## Crystals of the CsCl type that contain niobium: lattice parameter a, density and formation energy

I ran PET-OMat-S calculations in UPET for 7 crystals of the CsCl type that contain niobium, and the table collects their lattice parameter a, density and formation energy. Mean atomic masses are not from the calculations but from the formulas.

| crystal | a (Å) | mean atomic mass (u) | density (g/cm³) | formation energy (eV/atom) |
|---|---|---|---|---|
| LiNb | 3.130 | 49.9 | 5.4 | 0.6120 |
| YNb | 3.634 | 90.9 | 6.3 | 0.5282 |
| NbCu | 3.131 | 78.2 | 8.5 | 0.2032 |
| HfNb | 3.419 | 135.7 | 11.3 | 0.1290 |
| NbV | 3.171 | 71.9 | 7.5 | 0.0637 |
| NbW | 3.247 | 138.4 | 13.4 | -0.0131 |
| NbRu | 3.179 | 97.0 | 10.0 | -0.1436 |

As a rule, the larger the lattice parameter a, the higher the mean atomic mass, although the trend is not strict. YNb does not fit the trend. Compared with NbW, its lattice parameter a is larger (3.634 Å against 3.247 Å), while its mean atomic mass is lower (90.9 u against 138.4 u). Of all entries, YNb has the largest lattice parameter a, at 3.634 Å, and LiNb has the smallest, at 3.130 Å.